Calculations with PBE in Quantum ESPRESSO gave the density and volume per atom of 11 crystals that contain indium. These values are collected in the table. Unlike the other columns, the mean atomic mass is fixed by the formula. It was not calculated.

| crystal | density (g/cm³) | volume per atom (Å³) | mean atomic mass (u) |
|---|---|---|---|
| Al5InN6 (C2/m) | 4.973 | 9.29 | 27.8 |
| Al3GaIn2N6 (P31m) | 5.130 | 12.52 | 38.7 |
| AlIn5Sb6 (Cm) | 5.227 | 35.25 | 111.0 |
| ScGaIn2N4 (P3m1) | 5.679 | 14.63 | 50.0 |
| In2AsN (R3m) | 5.954 | 22.21 | 79.6 |
| GaIn3As2N2 (Pm) | 6.069 | 20.25 | 74.0 |
| YSc2In2N5 (C2/m) | 6.236 | 12.74 | 47.8 |
| La3InN (Pm-3m) | 6.660 | 27.21 | 109.1 |
| YInPdO4 (I4mm) | 6.893 | 12.88 | 53.4 |
| In4Ag (Ccce) | 7.221 | 26.08 | 113.4 |
| InAg (P4mm) | 8.533 | 21.67 | 111.3 |

The volume per atom tends to follow the mean atomic mass. It is mostly larger where the mean atomic mass is higher. In4Ag is an exception. Its mean atomic mass is higher than that of AlIn5Sb6, 113.4 u against 111.0 u. Yet its volume per atom is smaller, 26.08 Å³ against 35.25 Å³. Compare AlIn5Sb6 and InAg. Their mean atomic mass is close, at 111.0 u and 111.3 u. Their volume per atom is far apart, at 35.25 Å³ and 21.67 Å³.